Table of density of states near the Fermi level and Fermi velocity for crystals that contain magnesium

Using WC as implemented in FLEUR, the density of states near the Fermi level and Fermi velocity of 7 crystals that contain magnesium were calculated. The results are shown below. The crystal structures had been relaxed with r2SCAN before these calculations. The mean atomic mass is taken from the formula of each crystal, not from the calculations.

```
crystal  structure  mean atomic mass (u)  DOS within 0.2 eV of the Fermi level (states/eV per atom)  mean Fermi velocity (×10⁵ m/s)
MgPt          R-3m                 109.7                                                      0.439                             8.1
BaMg2Pb     P4/mmm                  98.3                                                      0.678                             5.0
Mg2PdPt    Heusler                  87.5                                                      0.367                             7.7
MgSn     rock salt                  71.5                                                      0.613                             9.7
Mg2InPd      F-43m                  67.5                                                      0.247                            11.2
MgAl         Fd-3m                  25.6                                                      0.420                            10.0
LiMgH2      P4/mmm                   8.3                                                      0.210                             6.5
```

Crystals with a higher density of states near the Fermi level mostly also have a higher mean atomic mass. BaMg2Pb goes against this trend. Its density of states near the Fermi level is higher than that of MgPt, 0.678 states/eV per atom against 0.439 states/eV per atom. Yet its mean atomic mass is lower, 98.3 u against 109.7 u.